### Volume per atom and density of states near the Fermi level of crystals that contain palladium

For 14 crystals that contain palladium, we calculated the volume per atom and density of states near the Fermi level with LAK, using VASP. The results are collected in the following table. No calculation is involved in the mean atomic mass. It is fixed by the formula.

| crystal | structure | mean atomic mass (u) | volume per atom (Å³) | DOS within 0.2 eV of the Fermi level (states/eV per atom) |
|---|---|---|---|---|
| Pd2Si | P-62m | 80.31 | 14.8 | 0.217 |
| PdSb | rock salt | 114.09 | 22.7 | 0.545 |
| PdSi2 | fluorite | 54.20 | 16.4 | 0.286 |
| PdSb | P6_3/mmc | 114.09 | 26.7 | 0.680 |
| LiCuPd | Imma | 58.97 | 16.0 | 0.279 |
| CoPd3Si3Ge | Pm | 66.88 | 14.8 | 0.289 |
| Pd2PtIrSi4 | Pm | 89.06 | 15.1 | 0.215 |
| LaPd3B | Pm-3m | 93.80 | 18.0 | 0.815 |
| CaPd2Si2 | I4/mmm | 61.82 | 17.9 | 0.512 |
| Li2AlPd | F-43m | 36.82 | 14.4 | 0.353 |
| NiPdGe2 | Pmn2_1 | 77.59 | 15.6 | 0.290 |
| InPd | CsCl type | 110.62 | 18.8 | 0.327 |
| LaPd5 | P6/mmm | 111.83 | 20.0 | 0.818 |
| Mg3Pd | Cu3Au type | 44.83 | 18.6 | 0.303 |

The volume per atom is largest for PdSb (P6_3/mmc) (26.7 Å³) and smallest for Li2AlPd (14.4 Å³). Crystals with a higher density of states near the Fermi level mostly have a larger volume per atom as well. An exception: Li2AlPd has a density of states near the Fermi level of 0.353 states/eV per atom and PdSi2 one of 0.286 states/eV per atom, so the density of states near the Fermi level of Li2AlPd is higher. Even so, the volume per atom of Li2AlPd (14.4 Å³) is smaller than that of PdSi2 (16.4 Å³).